The table lists 11 films with (110) faces with their surface energy and mean nearest-neighbour distance. We calculated these values with PET-MAD-S 1.6, using UPET.

| crystal | crystal structure | film | surface energy (J/m²) | mean nearest-neighbour distance (Å) |
|---|---|---|---|---|
| In(110) | bcc | 8.1 Å | 0.33 | 3.24 |
| MgAg(110) | CsCl type | 7.0 Å | 0.98 | 2.80 |
| GaBi(110) | zinc blende | 9.1 Å | 0.41 | 2.74 |
| Hg2TeSe(110) | Pmc2_1 | 3.9 Å | 0.15 | 2.65 |
| TiAl2Cu(110) | P4/mmm | 4.0 Å | 1.55 | 2.58 |
| HfTiSi2Ge2(110) | F222 | 4.4 Å | 1.19 | 2.55 |
| AlRh(110) | CsCl type | 10.6 Å | 2.06 | 2.54 |
| Al2Pt(110) | antifluorite | 4.2 Å | 1.50 | 2.44 |
| ZnS(110) | zinc blende | 3.8 Å | 0.46 | 2.25 |
| TaNbC2(110) | P4/mmm | 6.6 Å | 1.55 | 2.17 |
| ZnO(110) | rock salt | 4.5 Å | 1.93 | 2.07 |

In most cases, the crystals with a larger mean nearest-neighbour distance have a lower surface energy. An exception appears for TiAl2Cu(110) and ZnS(110). Their mean nearest-neighbour distances are 2.58 Å and 2.25 Å, so the mean nearest-neighbour distance of TiAl2Cu(110) is larger. Their surface energies are 1.55 J/m² and 0.46 J/m², so the surface energy of TiAl2Cu(110) is higher. AlRh(110) and TaNbC2(110) form one more exception. The larger mean nearest-neighbour distance belongs to AlRh(110) (2.54 Å, compared with 2.17 Å for TaNbC2(110)). The surface energy of AlRh(110), at 2.06 J/m², is higher than the 1.55 J/m² found for TaNbC2(110). Consider HfTiSi2Ge2(110) and AlRh(110). Their mean nearest-neighbour distances are close (2.55 Å and 2.54 Å). Their surface energies are clearly different (1.19 J/m² and 2.06 J/m²). The mean surface energy is 1.70 J/m² over the 3 crystals that contain aluminium. It is 0.88 J/m² over the remaining crystals. AlRh(110) has the highest surface energy in the table, at 2.06 J/m². Hg2TeSe(110) has the lowest, at 0.15 J/m².